## Work function and surface energy: values for films with (100) faces

For each of 10 films with (100) faces, the table records the work function and surface energy as calculated with PBEsol in GPAW.

| crystal | crystal structure | film | work function (eV) | surface energy (J/m²) |
|---|---|---|---|---|
| CoPtSiGe(100) | P2_1 | 9.5 Å | 4.71 | 0.92 |
| PdF2(100) | P4_2/mnm | 9.6 Å | 6.67 | 0.45 |
| CoPdGe2(100) | Pmn2_1 | 6.8 Å | 4.58 | 1.65 |
| RuPb2(100) | rutile | 13.5 Å | 3.94 | 1.05 |
| ZrHfSi2(100) | Pmn2_1 | 3.8 Å | 3.98 | 2.14 |
| AlCu(100) | C2/m | 15.7 Å | 4.04 | 1.74 |
| TaAsP(100) | C2/m | 11.9 Å | 4.72 | 1.82 |
| TiGe2(100) | Fddd | 3.7 Å | 4.08 | 1.66 |
| TiSi(100) | Cmmm | 7.3 Å | 3.94 | 1.73 |
| TaAs2(100) | C2/m | 16.2 Å | 4.89 | 1.75 |

Although the work function of RuPb2(100) (3.94 eV) is close to that of ZrHfSi2(100) (3.98 eV), the surface energy is 1.05 J/m² for the one and 2.14 J/m² for the other. No consistent connection between the work function and the surface energy can be seen among these crystals.